# Crystals that contain vanadium: density, mean nearest-neighbour distance and density of states near the Fermi level

Using VASP with PBEsol, we calculated the density, mean nearest-neighbour distance and density of states near the Fermi level of 9 crystals that contain vanadium. The table summarises these values.

| crystal | structure | density (g/cm³) | mean nearest-neighbour distance (Å) | DOS within 0.2 eV of the Fermi level (states/eV per atom) |
|---|---|---|---|---|
| V2C | CdI2 type | 5.954 | 2.0059 | 0.541 |
| SrVInO4 | I4mm | 5.832 | 2.0676 | 0.266 |
| V4Ag5 | I4/mmm | 8.942 | 2.5865 | 0.641 |
| V2GePb | Pmmm | 9.566 | 2.6628 | 0.903 |
| Zr4VC5 | R-3m | 6.634 | 2.2710 | 0.309 |
| VCrB7C | Pm | 4.356 | 1.7893 | 0.116 |
| ScVCd | I4mm | 6.388 | 2.8401 | 0.777 |
| VNi3 | I4/mmm | 8.758 | 2.4600 | 0.659 |
| TaVCN | R-3m | 10.946 | 2.1023 | 0.404 |

Crystals with a larger mean nearest-neighbour distance mostly have a higher density of states near the Fermi level as well, although this is a tendency rather than a strict rule. Not every pair follows this. Although Zr4VC5 has a larger mean nearest-neighbour distance than V2C (2.2710 Å against 2.0059 Å), its density of states near the Fermi level is lower (0.309 states/eV per atom against 0.541 states/eV per atom). Among these crystals, ScVCd has the largest mean nearest-neighbour distance, at 2.8401 Å, and VCrB7C the smallest mean nearest-neighbour distance, at 1.7893 Å. These calculations are silent on whether the crystals can be made in practice. Several of them may exist only on paper.